Table 1 gives calculated values of lattice parameter a, lattice parameter b, band gap and formation energy for 7 crystals of space group Pna2_1 that contain nitrogen. The calculations used PBEsol and were run in the unnamed code.

| crystal | a (Å) | b (Å) | band gap (eV) | formation energy (eV/atom) |
|---|---|---|---|---|
| CdGeN2 | 5.614 | 6.850 | 1.06 | -0.0732 |
| ScAlN2 | 5.803 | 6.848 | 2.51 | -1.5856 |
| CdSiN2 | 5.382 | 6.672 | 1.66 | -0.6686 |
| InAlN2 | 5.714 | 6.635 | 1.59 | -0.7233 |
| MgGeN2 | 5.502 | 6.625 | 2.74 | -0.6734 |
| MgSiN2 | 5.276 | 6.472 | 4.04 | -1.2771 |
| ZnSiN2 | 5.237 | 6.235 | 3.39 | -0.8996 |

At 5.803 Å, the lattice parameter a of ScAlN2 is the largest in the set. At 5.237 Å, that of ZnSiN2 is the smallest. Where the lattice parameter b is larger, the lattice parameter a is usually larger as well. A counterexample is found in CdGeN2 and ScAlN2. With 6.850 Å against 6.848 Å, CdGeN2 has the larger lattice parameter b. With 5.614 Å against 5.803 Å, its lattice parameter a is still smaller than that of ScAlN2. Crystals that contain silicon number 3 in this table. Their mean lattice parameter a is 5.298 Å, compared with 5.658 Å for the others. The band gaps reported here come from PBEsol. They are usually smaller than measured values.